## Effective hole mass, static permittivity and minimum optical phonon frequency computed for crystals of space group Pm

The effective hole mass, static permittivity and minimum optical phonon frequency of 8 crystals of space group Pm are given in the table. All of them were obtained from calculations with r2SCAN in the unnamed code.

| crystal | hole mass (mₑ) | static relative permittivity | min. optical phonon at Γ (cm⁻¹) |
|---|---|---|---|
| TaNbV2O10 | 2.4 | 41 | 37 |
| ZrSi7C8 | 1.1 | 12 | 112 |
| GaAl3N4 | 0.7 | 9 | 181 |
| Si7GeC8 | 0.7 | 10 | 168 |
| Si7SnC8 | 0.7 | 10 | 127 |
| Al2GaInN4 | 0.6 | 10 | 121 |
| Si7PbC8 | 0.6 | 11 | 96 |
| Al7GaP8 | 0.4 | 10 | 100 |

On the whole, the static permittivity goes down as the minimum optical phonon frequency goes up: where the minimum optical phonon frequency is higher, the static permittivity is mostly lower. Compare ZrSi7C8 with Si7PbC8: the minimum optical phonon frequency is 112 cm⁻¹ for ZrSi7C8 and 96 cm⁻¹ for Si7PbC8, so ZrSi7C8 has the higher minimum optical phonon frequency. Even so, its static permittivity of 12 is higher than the 11 of Si7PbC8. Take Si7GeC8 168 cm⁻¹, Si7SnC8 127 cm⁻¹, Si7PbC8 96 cm⁻¹. Only one element is replaced each time, by the next one down the same group, and the minimum optical phonon frequency goes down at each step.